### Results for crystals of space group P-4m2 that contain phosphorus: elastic constant C33, bulk modulus and lattice parameter a

For 7 crystals of space group P-4m2 that contain phosphorus, the elastic constant C33, bulk modulus and lattice parameter a were calculated with PET-OMAD-S using UPET. The results are collected in the following table.

| crystal | C33 (GPa) | bulk modulus (GPa) | a (Å) |
|---|---|---|---|
| In4AsP3 | 87 | 62.3 | 4.194 |
| Ga2AsP | 106 | 71.4 | 3.921 |
| AlInP2 | 103 | 73.5 | 4.004 |
| Ga2PN | 166 | 114.3 | 3.517 |
| AlIn3P4 | 96 | 69.9 | 4.078 |
| In6SbAs2P3 | 77 | 55.1 | 4.271 |
| GaIn3P4 | 98 | 68.6 | 4.072 |

Sorted by lattice parameter a, the crystals appear in exactly the reverse of their order by elastic constant C33. Of the crystals in the table, Ga2PN has the highest elastic constant C33 at 166 GPa, and In6SbAs2P3 the lowest at 77 GPa.